Computed net spin moment per atom and volume per atom for crystals that contain lanthanum

We calculated the net spin moment per atom and volume per atom of 8 crystals that contain lanthanum with PBE, using VASP, and collected the results in this table. No calculation is needed for the mean atomic mass, since the formula fixes it. As usual with PBE, the volumes are likely slightly larger than measured and the densities slightly lower.

\begin{tabular}{lrrrr}
\hline
crystal & structure & net moment per atom (μB) & mean atomic mass (u) & volume per atom (Å³) \\
\hline
La2Co6Ge3 & P-62m & 0.634 & 77 & 16.7 \\
La3MnBi5 & P6\_3/mcm & 0.384 & 169 & 30.3 \\
La5Zn11Fe4Ni2 & Cmmm & 0.289 & 80 & 18.7 \\
La2ZnMo3O10 & I-4m2 & 0.089 & 49 & 13.1 \\
LaCoCu & Pnma & 0.000 & 87 & 18.4 \\
LaV4Al8 & I4/mmm & 0.000 & 43 & 17.1 \\
La2Ni2Cu4P5 & I4/mmm & 0.000 & 62 & 15.5 \\
La4Ni3B6 & R-3m & 0.000 & 61 & 15.0 \\
\hline
\end{tabular}

Crystals with a higher mean atomic mass tend to have a larger volume per atom as well. Compare La2Ni2Cu4P5 with LaV4Al8. Although the mean atomic mass of La2Ni2Cu4P5 is higher (62 u against 43 u), its volume per atom is smaller, at 15.5 Å³ against 17.1 Å³.